### Density and volume per atom of crystals of space group P-6m2

For 10 crystals of space group P-6m2, the density and volume per atom were calculated with PBE, using the unnamed code, and the results are collected in the following table. The column with the mean atomic mass requires no calculation, since it is determined by the formula alone.

| crystal | density (g/cm³) | volume per atom (Å³) | mean atomic mass (u) |
|---|---|---|---|
| Nb3Si2O | 6.139 | 15.8 | 58.48 |
| GaRe2Sb3 | 5.916 | 37.8 | 134.57 |
| ZrZnN | 4.368 | 21.6 | 56.87 |
| Mn2AlCu3 | 4.185 | 21.7 | 54.58 |
| Si2Sn5 | 3.739 | 41.2 | 92.82 |
| Cd3I2 | 3.709 | 52.9 | 118.21 |
| Be2CdS3 | 3.356 | 18.7 | 37.77 |
| BaH4 | 3.130 | 15.0 | 28.27 |
| CdO5 | 2.916 | 18.3 | 32.07 |
| NaLiB2 | 1.610 | 13.3 | 12.89 |

The highest density is found for Nb3Si2O and the lowest for NaLiB2. On the whole, the crystals with the higher mean atomic mass are also those with the higher density.

An exception is Cd3I2. Its mean atomic mass of 118.21 u exceeds the 56.87 u of ZrZnN, but its density, 3.709 g/cm³, is lower than that of ZrZnN, 4.368 g/cm³. That Cd3I2 is less dense than ZrZnN, even with heavier atoms, follows from the greater room its atoms take up: the volume per atom is 52.9 Å³ for Cd3I2 and 21.6 Å³ for ZrZnN.